Lattice parameter c, electron–phonon coupling constant and mean nearest-neighbour distance calculated for crystals of space group P4/mmm

Calculated values of lattice parameter c, electron–phonon coupling constant and mean nearest-neighbour distance are given below for 8 crystals of space group P4/mmm. All were obtained with PBEsol using ABINIT 10.8.3.

| crystal | c (Å) | electron–phonon coupling λ | mean nearest-neighbour distance (Å) |
|---|---|---|---|
| ZrTaC2 | 4.5281 | 0.568 | 2.264 |
| ZrHfN2 | 4.5229 | 0.663 | 2.261 |
| HfTaC2 | 4.5019 | 0.526 | 2.251 |
| ZrTiC2 | 4.4918 | 0.234 | 2.246 |
| ScHfN2 | 4.4653 | 0.366 | 2.233 |
| HfTiC2 | 4.4606 | 0.223 | 2.230 |
| TiTaC2 | 4.3692 | 0.469 | 2.185 |
| LiMg | 3.3953 | 0.321 | 2.957 |

Among the crystals listed, ZrHfN2 has the largest electron–phonon coupling constant, at 0.663, and HfTiC2 the smallest, at 0.223. Crystals with a larger lattice parameter c tend to have a larger electron–phonon coupling constant as well. This tendency is not followed by ZrTiC2 and TiTaC2. Although ZrTiC2 has the larger lattice parameter c (4.4918 Å against 4.3692 Å), its electron–phonon coupling constant is smaller (0.234 against 0.469). Although HfTaC2 and HfTiC2 have almost equal lattice parameters c, 4.5019 Å and 4.4606 Å, their electron–phonon coupling constants are clearly different, at 0.526 and 0.223. No monotonic change of the electron–phonon coupling constant is observed down the group in the series TiTaC2 0.469, ZrTaC2 0.568, HfTaC2 0.526, in which only one element is changed.